Below are the net spin moment per atom and work function of 8 films with (10-10) faces, all calculated with LDA in SIESTA.

| crystal | crystal structure | film | net moment per atom (μB) | work function (eV) |
|---|---|---|---|---|
| NiPd(10-10) | R-3m | 5.3 Å | 0.552 | 5.1 |
| CrPtBiSb(10-10) | – | 7 Å, Bi at the surface | 0.789 | 4.4 |
| CrPtSb2(10-10) | – | 7 Å, Sb at the surface | 0.788 | 4.8 |
| Cr3Te2S(10-10) | – | 10 Å, S at the surface | 1.818 | 4.7 |
| MnPdGe(10-10) | P-62m | 4.0 Å | 1.304 | 4.7 |
| CrPtSbP(10-10) | – | 7 Å, P at the surface | 0.749 | 5.0 |
| CrPtSbAs(10-10) | – | 7 Å, As at the surface | 0.785 | 5.0 |
| Cr3Te2Se(10-10) | – | 10 Å, Se at the surface | 1.821 | 4.8 |

Of all the crystals here, NiPd(10-10) has the largest work function (5.1 eV) and CrPtBiSb(10-10) the smallest (4.4 eV). Crystals with a larger net spin moment per atom mostly have a smaller work function, though not in every case. Cr3Te2Se(10-10) doesn't follow this. Its net spin moment per atom is larger than that of CrPtBiSb(10-10) (1.821 μB against 0.789 μB), yet its work function, 4.8 eV, is larger than the 4.4 eV of CrPtBiSb(10-10).